### Change in volume per atom, maximum atomic spin moment and distance to the site's neighbours of point defects in crystals that contain silicon

The table below lists the change in volume per atom, maximum atomic spin moment and distance to the site's neighbours of 16 point defects in crystals that contain silicon, all calculated with r2SCAN+rVV10 in the unnamed plane-wave code.

```json
[
  {"crystal": "MoSi2", "crystal structure": "I4/mmm", "defect": "Mn-doped, cell of 27 atoms", "change in volume (%)": -1.267, "max. spin moment of an atom (μB)": 1.26, "mean distance to neighbours (Å)": 2.5602},
  {"crystal": "FeCo2Si", "crystal structure": "Heusler", "defect": "Pt-doped, cell of 32 atoms", "change in volume (%)": 2.289, "max. spin moment of an atom (μB)": 3.15, "mean distance to neighbours (Å)": 2.5193},
  {"crystal": "Si", "crystal structure": "Cmcm", "defect": "Mo-doped, cell of 36 atoms", "change in volume (%)": 1.106, "max. spin moment of an atom (μB)": 1.40, "mean distance to neighbours (Å)": 2.4441},
  {"crystal": "FeSi", "crystal structure": "CsCl type", "defect": "Co-doped, cell of 32 atoms", "change in volume (%)": 0.236, "max. spin moment of an atom (μB)": 0.91, "mean distance to neighbours (Å)": 2.3577},
  {"crystal": "Cu2SiS3", "crystal structure": "Cc", "defect": "V-doped, cell of 36 atoms", "change in volume (%)": 0.702, "max. spin moment of an atom (μB)": 1.28, "mean distance to neighbours (Å)": 2.2576},
  {"crystal": "Mg2SiO4", "crystal structure": "spinel", "defect": "In-doped, cell of 56 atoms", "change in volume (%)": 2.533, "max. spin moment of an atom (μB)": 0.22, "mean distance to neighbours (Å)": 2.2521},
  {"crystal": "HfSiO4", "crystal structure": "I4_1/amd", "defect": "Ru-doped, cell of 48 atoms", "change in volume (%)": -0.470, "max. spin moment of an atom (μB)": 2.61, "mean distance to neighbours (Å)": 2.2084},
  {"crystal": "SiC", "crystal structure": "P3m1", "defect": "Co-doped, cell of 40 atoms", "change in volume (%)": 0.244, "max. spin moment of an atom (μB)": 1.04, "mean distance to neighbours (Å)": 1.9238},
  {"crystal": "In2Si2O7", "crystal structure": "C2/m", "defect": "Ga-doped, cell of 44 atoms", "change in volume (%)": 1.614, "max. spin moment of an atom (μB)": 0.37, "mean distance to neighbours (Å)": 1.8202},
  {"crystal": "Y2Si2O7", "crystal structure": "P2_1/m", "defect": "Fe-doped, cell of 44 atoms", "change in volume (%)": 0.341, "max. spin moment of an atom (μB)": 2.95, "mean distance to neighbours (Å)": 1.7700},
  {"crystal": "YScSi2O7", "crystal structure": "C2", "defect": "Fe-doped, cell of 33 atoms", "change in volume (%)": 1.209, "max. spin moment of an atom (μB)": 2.86, "mean distance to neighbours (Å)": 1.7684},
  {"crystal": "CuSiO3", "crystal structure": "Pmma", "defect": "8.33% Al", "change in volume (%)": -0.401, "max. spin moment of an atom (μB)": 0.71, "mean distance to neighbours (Å)": 1.7631},
  {"crystal": "SiO2", "crystal structure": "I-42d", "defect": "12.5% Fe", "change in volume (%)": 0.764, "max. spin moment of an atom (μB)": 3.08, "mean distance to neighbours (Å)": 1.7622},
  {"crystal": "SiC2N4", "crystal structure": "Pn-3m", "defect": "Ga-doped, cell of 56 atoms", "change in volume (%)": -4.652, "max. spin moment of an atom (μB)": 0.29, "mean distance to neighbours (Å)": 1.6811},
  {"crystal": "Ni2SiO4", "crystal structure": "spinel", "defect": "F-doped, cell of 28 atoms", "change in volume (%)": 1.972, "max. spin moment of an atom (μB)": 1.69, "mean distance to neighbours (Å)": 1.5951},
  {"crystal": "ZrSiO4", "crystal structure": "I4_1/amd", "defect": "H-doped, cell of 36 atoms", "change in volume (%)": 0.885, "max. spin moment of an atom (μB)": 0.21, "mean distance to neighbours (Å)": 1.4783}
]
```

- No clear pattern connects distance to the site's neighbours with maximum atomic spin moment across the table.
- On average, the distance to the site's neighbours is 1.8242 Å for the 9 crystals that contain oxygen, and 2.2491 Å for the others.
- Of all entries, Mn-doped MoSi2 has the largest distance to the site's neighbours at 2.5602 Å, and H-doped ZrSiO4 has the smallest distance to the site's neighbours at 1.4783 Å.
- Despite nearly matching distance to the site's neighbours (1.7631 Å for CuSiO3 with 8.33% Al, 1.7622 Å for SiO2 with 12.5% Fe), the two differ clearly in maximum atomic spin moment, with 0.71 μB and 3.08 μB.